Results for single layers that contain iodine: net spin moment per atom, energy above the bulk and mean nearest-neighbour distance

For 8 single layers that contain iodine, the table reports the net spin moment per atom, energy above the bulk and mean nearest-neighbour distance as calculated with PBE+D3(BJ) in VASP 6.6.1.

```
crystal	net moment per atom (μB)	energy above the bulk (J/m²)	mean nearest-neighbour distance (Å)
Ce2TeI2	0.5	0.268	3.148
Fe2AsI	1.3	0.679	2.494
LaCeTeI2	0.2	0.257	3.168
NiI2	0.7	0.281	2.717
Ni3CuI8	0.5	0.306	2.699
NiICl	0.7	0.303	2.533
NdIO	1.0	0.319	2.686
MnPbI2Cl2	0.8	0.215	2.752
```

In most pairs of crystals, the one with the larger mean nearest-neighbour distance has the smaller net spin moment per atom. Against the trend, the net spin moment per atom of MnPbI2Cl2 is larger than that of Ni3CuI8, 0.8 μB against 0.5 μB, although its mean nearest-neighbour distance is larger, 2.752 Å against 2.699 Å. The table places Fe2AsI at the top in net spin moment per atom with 1.3 μB and LaCeTeI2 at the bottom with 0.2 μB.